# Mean nearest-neighbour distance, density and band gap of crystals that contain magnesium

The values of mean nearest-neighbour distance, density and band gap shown here for 13 crystals that contain magnesium were obtained from calculations with PBE, run in SIESTA. The mean atomic mass is not a result of the calculations, but follows directly from the chemical formula.

| crystal | structure | mean nearest-neighbour distance (Å) | density (g/cm³) | band gap (eV) | mean atomic mass (u) |
|---|---|---|---|---|---|
| MgPb | Pmma | 3.24 | 7.2 | 0.00 | 115.8 |
| Mg4CuBi2Sb3 | Pm | 2.82 | 5.2 | 0.00 | 94.4 |
| MgHg3O4 | P3m1 | 2.15 | 8.6 | 0.00 | 86.3 |
| Mg2ZnTl | F-43m | 3.07 | 6.0 | 0.00 | 79.6 |
| MgZn2HgSe2S2 | P1 | 2.46 | 4.8 | 1.10 | 72.2 |
| Mg2ZnGe | Cmcm | 2.66 | 4.1 | 0.00 | 46.7 |
| Mg4TeSeS2 | P2/m | 2.72 | 3.6 | 0.76 | 46.0 |
| LuMgScO4 | I4mm | 1.95 | 6.3 | 2.60 | 44.0 |
| Mg2CdO3 | I4/mmm | 2.14 | 5.1 | 1.12 | 34.8 |
| MgSc2N2F2 | F-43m | 2.08 | 3.1 | 2.06 | 25.7 |
| Mg3ZnF8 | Immm | 2.04 | 3.4 | 5.59 | 24.2 |
| Na2MgC2O6 | R-3 | 1.57 | 2.6 | 4.31 | 17.3 |
| LiMg | P-3m1 | 3.08 | 1.2 | 0.00 | 15.6 |

Crystals with a larger mean nearest-neighbour distance tend to have a smaller band gap, though not in every case. A departure from this pattern is seen for Mg4TeSeS2 and MgHg3O4. Their mean nearest-neighbour distances are 2.72 Å and 2.15 Å, so Mg4TeSeS2 has the larger mean nearest-neighbour distance, but the band gaps are 0.76 eV and 0.00 eV, so the band gap of Mg4TeSeS2 is larger.

In mean nearest-neighbour distance, the table spans from Na2MgC2O6, at 1.57 Å, up to MgPb, at 3.24 Å. Although the mean nearest-neighbour distance of MgSc2N2F2 (2.08 Å) is close to that of Mg3ZnF8 (2.04 Å), the two differ noticeably in band gap, with 2.06 eV against 5.59 eV. Measured volumes are usually slightly smaller than those calculated with PBE, so the calculated densities tend to be slightly too low. The calculations describe the crystals as given, but they cannot show whether each one can be made, and some have so far existed only on paper.